Calculations with PBEsol+D3(BJ) in VASP supplied the band gap and formation energy for the 11 crystals of space group R3m listed here.

```
crystal   band gap (eV)  formation energy (eV/atom)
Zn2In2S5           0.31                     -0.6969
ZnCdAsCl           0.00                     -0.1971
AlCuSe2            0.00                     -0.4464
LiAlSe2            0.89                     -0.8995
In2SeS             0.49                     -0.5025
In2AsP             0.15                     -0.1311
Al2TeSe            0.69                     -0.3793
NaHS               3.25                     -0.7938
In2TeSe            0.20                     -0.3021
AlAgSe2            0.00                     -0.3351
ZnCdAsBr           0.00                     -0.2118
```

As a rule, though not without exceptions, the formation energy falls as the band gap rises. The tendency does not hold everywhere. For In2TeSe, the band gap is 0.20 eV, above the 0.00 eV of AlCuSe2, but the formation energy of In2TeSe, -0.3021 eV/atom, is higher than that of AlCuSe2, -0.4464 eV/atom. Separating out the 3 crystals that contain sulfur gives an average band gap of 1.35 eV for this group and 0.24 eV for all others.